Listed below are the surface energy, band gap, electron affinity and ionisation energy of 15 films that contain chlorine, as calculated in Quantum ESPRESSO with PBEsol.

```
crystal	crystal structure	film	surface energy (J/m²)	band gap (eV)	electron affinity (eV)	ionisation energy (eV)
Ca2SbCl(11-20)	P3m1	4.6 Å	0.450	1.4	2.778	4.2
Li2HCl(10-10)	R-3m	4.8 Å	0.372	3.5	2.139	5.6
RbK5Cl6(010)	C2/m	13.4 Å	0.280	4.4	1.452	5.8
SrCl2(010)	Pnnm	16.6 Å	0.265	5.0	2.530	7.5
Na2MnCl4(010)	Pbam	11.7 Å	0.258	1.9	3.393	5.3
Rb2K3Cl5(010)	C2/m	10.7 Å	0.201	4.3	1.201	5.5
Cs2BrCl(11-20)	R-3m	7.5 Å	0.198	3.8	1.470	5.2
LiCl(001)	rock salt	12.8 Å	0.176	5.9	1.119	7.1
NaAgCl2(110)	P4/mmm	5.5 Å	0.166	1.7	3.656	5.4
Rb2CdCl4(100)	I4/mmm	10.4 Å	0.148	3.2	3.007	6.2
K4NaCl5(010)	Immm	9.2 Å	0.126	4.9	1.306	6.3
NaClO4(001)	Cmcm	14.2 Å	0.109	5.6	2.055	7.6
KClO4(001)	Pnma	10.9 Å	0.107	5.7	1.767	7.4
K2PtCl6(110)	Fm-3m	6.9 Å	0.102	2.1	4.876	6.9
Cu2BrCl(010)	Pmc2_1	19.9 Å	-0.090	0.8	4.256	5.0
```

- Of the crystals in the table, LiCl(001) has the largest band gap (5.9 eV) and Cu2BrCl(010) the smallest (0.8 eV).
- As a general tendency, rather than a rule, the crystals with a higher ionisation energy are also those with a larger band gap.
- Compared with Rb2K3Cl5(010), K2PtCl6(110) has the higher ionisation energy (6.9 eV against 5.5 eV) and nevertheless the smaller band gap (2.1 eV against 4.3 eV), contrary to the tendency.